# Aluminium-doped crystals: maximum gap near the Fermi level, distance to the site's neighbours and change in volume per atom

This section reports calculated maximum gap near the Fermi level, distance to the site's neighbours and change in volume per atom for 16 aluminium-doped crystals. All values come from PBE calculations carried out in GPAW.

\begin{tabular}{lrrrrr}
\hline
crystal & crystal structure & defect & max. gap near the Fermi level (eV) & mean distance to neighbours (Å) & change in volume (\%) \\
\hline
ZnS & P6\_3mc & Al-doped, cell of 36 atoms & 1.8 & 2.32 & 1.6 \\
SiGe & P3m1 & Al-doped, cell of 24 atoms & 0.4 & 2.46 & 0.9 \\
Si7Ge5 & Cm & Al-doped, cell of 24 atoms & 0.4 & 2.45 & 0.6 \\
Si5Ge7 & P3m1 & Al-doped, cell of 36 atoms & 0.2 & 2.48 & 0.6 \\
Si3Ge7 & R3m & Al-doped, cell of 40 atoms & 0.3 & 2.48 & 0.6 \\
GaAs & wurtzite & Al-doped, cell of 48 atoms & 0.2 & 2.48 & -0.1 \\
ZnCdSeS & Pmm2 & Al-doped, cell of 32 atoms & 0.9 & 2.39 & -0.1 \\
ZrTiGe2O8 & Immm & Al-doped, cell of 36 atoms & 1.5 & 1.96 & -0.1 \\
CdSe & wurtzite & Al-doped, cell of 36 atoms & 0.5 & 2.47 & -0.2 \\
MnHgTe2 & P-4m2 & Al-doped, cell of 32 atoms & 0.7 & 2.68 & -0.7 \\
Si5SnC6 & Cm & Al-doped, cell of 48 atoms & 1.4 & 2.02 & -1.2 \\
HfSnO4 & Cmmm & Al-doped, +1.6\% biaxial strain in the (100) plane, cell of 24 atoms & 2.2 & 2.02 & -1.2 \\
CdSnF6 & R-3 & Al-doped, cell of 32 atoms & 3.8 & 1.84 & -3.2 \\
SnC7 & P-43m & Al-doped, cell of 32 atoms & 1.5 & 1.83 & -3.2 \\
KAgGeF6 & F-43m & Al-doped, cell of 36 atoms & 2.6 & 1.86 & -4.3 \\
HfZnF6 & Fm-3m & Al-doped, cell of 32 atoms & 6.0 & 1.86 & -6.9 \\
\hline
\end{tabular}

In terms of change in volume per atom, Al-doped ZnS (1.6 %) and Al-doped HfZnF6 (-6.9 %) mark the two ends of the range. On balance, a larger change in volume per atom goes with a smaller maximum gap near the Fermi level in this set.

One departure from the trend involves Al-doped ZnS and Al-doped GaAs. The change in volume per atom is 1.6 % for Al-doped ZnS and -0.1 % for Al-doped GaAs, whereas the maximum gap near the Fermi level is 1.8 eV and 0.2 eV respectively, so the maximum gap near the Fermi level of Al-doped ZnS is larger despite its larger change in volume per atom. Another exception is found in Al-doped ZrTiGe2O8 and Al-doped MnHgTe2. Although Al-doped ZrTiGe2O8 has the larger change in volume per atom, at -0.1 % compared with -0.7 %, its maximum gap near the Fermi level is larger, being 1.5 eV against 0.7 eV for Al-doped MnHgTe2. Among the crystals that contain fluorine, 3 in all, the mean change in volume per atom comes to -4.8 %, whereas the other entries give a mean of -0.2 %.